The following change in volume per atom and substitution energy of 11 boron-doped crystals that contain carbon come from calculations I ran in SevenNet 0.13.0 with SevenNet-0.

| crystal | crystal structure | defect | change in volume (%) | substitution energy (eV) |
|---|---|---|---|---|
| SiC | R3m | B-doped, cell of 40 atoms | 1.150 | 1.6 |
| Hf2SiC | Imm2 | B-doped, cell of 32 atoms | 0.883 | −0.6 |
| Nb6AlSiC4 | P-6m2 | B-doped, cell of 48 atoms | 0.316 | 0.0 |
| Hf2CN | R-3m | B-doped, cell of 28 atoms | 0.904 | 1.0 |
| Hf4CN3 | R-3m | B-doped, cell of 32 atoms | 1.143 | 2.2 |
| ZrHfC2 | R-3m | B-doped, cell of 28 atoms | 0.738 | 1.0 |
| C | Ia-3 | B-doped, cell of 32 atoms | 0.771 | 1.6 |
| TiTaCN | R3m | B-doped, cell of 28 atoms | 0.768 | 0.1 |
| Ti4CN3 | R-3m | B-doped, cell of 32 atoms | 0.331 | 1.0 |
| TaNbC2 | P-6m2 | B-doped, cell of 32 atoms | 0.728 | −0.1 |
| Hf5C2N3 | R-3m | B-doped, cell of 30 atoms | 1.173 | 2.7 |

On the whole, the change in volume per atom rises with the substitution energy, though not for every pair. The tendency does not hold for B-doped Ti4CN3 and B-doped Hf2SiC. Although B-doped Ti4CN3 has the higher substitution energy, 1.0 eV compared with −0.6 eV, its change in volume per atom of 0.331 % is smaller than the 0.883 % of B-doped Hf2SiC. The defect energies are for neutral defects, with atoms exchanged with the pure elements.